This report covers 10 crystals that contain germanium. Their mean nearest-neighbour distance, density and formation energy were obtained from PET-OMAD-S calculations carried out in UPET and are given in the following table. The mean atomic mass is included for reference. It is obtained from the formula and does not depend on the calculations.

| crystal | mean nearest-neighbour distance (Å) | mean atomic mass (u) | density (g/cm³) | formation energy (eV/atom) |
|---|---|---|---|---|
| Si5Ge2 (R3m) | 2.367 | 40.81 | 3.3 | 0.009 |
| Si5GeN8 (Pm) | 1.742 | 23.22 | 3.6 | -1.069 |
| SrGeTeS6 (P-31m) | 2.510 | 53.36 | 3.6 | -0.338 |
| SrGe2 (P6/mmm) | 2.816 | 77.63 | 5.2 | -0.500 |
| Ge3N4 (P31c) | 1.834 | 39.13 | 5.2 | -0.203 |
| Ge3Sn (R3m) | 2.507 | 84.15 | 5.4 | 0.046 |
| La3ScSi4Ge4 (C222) | 2.617 | 72.05 | 5.7 | -0.575 |
| Sc2GeTe4 (Cccm) | 2.885 | 96.13 | 5.7 | -0.803 |
| Cu2GeSe3 (Imm2) | 2.372 | 72.77 | 5.7 | -0.231 |
| InGeSbTe4 (I-4m2) | 2.945 | 117.09 | 6.5 | -0.060 |

At the upper end of the range, Ge3Sn reaches a formation energy of 0.046 eV/atom. At the lower end stands Si5GeN8, with -1.069 eV/atom. Within this set of crystals, the mean atomic mass gives no reliable indication of the formation energy.